Results for point defects in crystals that contain molybdenum: change in volume per atom, density of states near the Fermi level and distance to the site's neighbours

For 19 point defects in crystals that contain molybdenum, we calculated the change in volume per atom, density of states near the Fermi level and distance to the site's neighbours with r2SCAN, using the unnamed plane-wave code. The results are collected in the table below.

\begin{tabular}{lrrrrr}
\hline
crystal & crystal structure & defect & change in volume (\%) & DOS within 0.4 eV of the Fermi level (states/eV per atom) & mean distance to neighbours (Å) \\
\hline
Co3Mo & P6\_3/mmc & W-doped, cell of 24 atoms & 0.036 & 0.692 & 2.5323 \\
Mo & bcc & 6.25\% W & -0.028 & 0.614 & 2.7307 \\
W2MoN3 & P3m1 & In-doped, cell of 48 atoms & 1.544 & 0.589 & 2.3276 \\
WMo5 & P2/m & 25\% Ta & 0.348 & 0.516 & 2.7543 \\
Mo3Ge & Pm-3n & 4.17\% W & 0.055 & 0.481 & 2.8673 \\
Ti2MoSi2 & P4/mbm & W-doped, cell of 30 atoms & -0.088 & 0.448 & 2.5626 \\
W3Mo2 & I4/mmm & Ta-doped, cell of 25 atoms & 0.460 & 0.443 & 2.7575 \\
ZrHf3Mo2N6 & R3 & Nb-doped, cell of 48 atoms & -0.280 & 0.392 & 2.2804 \\
MoN & P6\_3/mmc & 6.25\% Lu & 1.555 & 0.383 & 2.2840 \\
HfNb3Mo2N6 & P3m1 & W-doped, cell of 48 atoms & 0.026 & 0.380 & 2.1433 \\
MoP & WC type & Pt-doped, cell of 36 atoms & 0.569 & 0.373 & 2.5052 \\
NbMo3C2N2 & P3m1 & P-doped, cell of 32 atoms & 2.797 & 0.294 & 2.3372 \\
W2MoSi6 & C2/m & Ni-doped, cell of 45 atoms & -0.089 & 0.258 & 2.5787 \\
Al5Mo & P6\_322 & Mn-doped, cell of 36 atoms & -1.123 & 0.208 & 2.7359 \\
WMo2C3 & P-6m2 & Cr-doped, cell of 24 atoms & -1.553 & 0.206 & 2.1521 \\
AlMoB & Cmcm & 25\% W & -0.067 & 0.201 & 2.3531 \\
MoSi3C4 & Cm & P-doped, cell of 32 atoms & -0.431 & 0.200 & 1.8619 \\
W3MoSi4Ge4 & I4mm & 5\% In & 1.052 & 0.164 & 2.7489 \\
W3MoSi8 & Cmmm & Al-doped, cell of 36 atoms & 0.384 & 0.134 & 2.6363 \\
\hline
\end{tabular}

Of all the entries, Mo3Ge with 4.17% W reaches the largest distance to the site's neighbours (2.8673 Å), while P-doped MoSi3C4 has the smallest distance to the site's neighbours (1.8619 Å). We find no clear relation between the distance to the site's neighbours and the density of states near the Fermi level in this table.